This table holds 13 films with (100) faces. For each one it gives the work function and density of states near the Fermi level, as calculated with HSE06 in the unnamed code. The crystal structures were relaxed beforehand with PBEsol.

```
crystal	crystal structure	film	work function (eV)	DOS within 0.2 eV of the Fermi level (states/eV per atom)
BaCo2Ge2(100)	I4/mmm	9.9 Å	3.62	0.477
ZrHf3Ta2Si4(100)	–	14 Å, Zr at the surface	3.74	0.528
Ta8Pd(100)	–	10 Å, Ta at the surface	3.77	0.713
Ca5Co6Ni4Si10(100)	–	10 Å, Ni at the surface	3.92	0.308
In3Tl2Sn5Bi5(100)	–	9 Å, Tl at the surface	3.95	0.474
CaCo2Si2(100)	I4/mmm	5.8 Å	3.96	0.489
Ta3NbW(100)	–	7 Å, Nb at the surface	3.97	0.701
Ca5Co6Pd4Si10(100)	–	10 Å, Pd at the surface	3.98	0.349
YCu2Si2(100)	–	8 Å, Cu at the surface	4.19	0.301
Ca5Zn4Co6Si10(100)	–	10 Å, Zn at the surface	4.30	0.379
NbW8(100)	–	10 Å, W at the surface	4.33	0.461
HfGeTe(100)	P4/nmm	9.6 Å	4.48	0.215
Zr3Co2PtB3C3(100)	–	10 Å, Pt at the surface	4.49	0.255
```

The work function ranges from 3.62 eV for BaCo2Ge2(100) to 4.49 eV for Zr3Co2PtB3C3(100). The density of states near the Fermi level and the work function tend to move in opposite ways. A higher density of states near the Fermi level usually comes with a smaller work function.

Compare Ta3NbW(100) and BaCo2Ge2(100): density of states near the Fermi level 0.701 states/eV per atom and 0.477 states/eV per atom, work function 3.97 eV and 3.62 eV. Here the crystal with the higher density of states near the Fermi level has the larger work function, against the trend. The mean work function is 3.83 eV for the 3 crystals that contain tantalum, and 4.12 eV for the rest.